Listed here are the lattice parameter b, lattice parameter c and band gap of 12 crystals of space group C222, each value calculated with PBEsol in ABINIT 10.8.3.

| crystal | b (Å) | c (Å) | band gap (eV) |
|---|---|---|---|
| YTaPb2F12 | 11.20 | 5.41 | 4.35 |
| Ba2YTaF12 | 11.37 | 5.59 | 4.79 |
| TiTa2Si6 | 8.21 | 6.55 | 0.00 |
| SiC2O6 | 8.12 | 4.99 | 6.62 |
| Sr2YTaF12 | 10.95 | 5.38 | 4.60 |
| Si2CO6 | 8.12 | 5.25 | 5.96 |
| HfSi2O6 | 9.83 | 5.97 | 4.97 |
| TiV2Si6 | 7.92 | 6.38 | 0.00 |
| TiNb2Si6 | 8.23 | 6.56 | 0.00 |
| Ca2YTaF12 | 10.65 | 5.19 | 4.55 |
| TiMo2Si6 | 8.02 | 6.45 | 0.00 |
| Zr2HfTiO8 | 10.39 | 5.56 | 3.04 |

In most pairs of crystals, the one with the larger lattice parameter c has the smaller band gap. One deviation concerns HfSi2O6 and YTaPb2F12: with 5.97 Å against 5.41 Å, HfSi2O6 has the larger lattice parameter c, yet its band gap, 4.97 eV, is larger than the 4.35 eV of YTaPb2F12. For the crystals that contain titanium, 5 in all, the band gap averages 0.61 eV, while the others average 5.12 eV.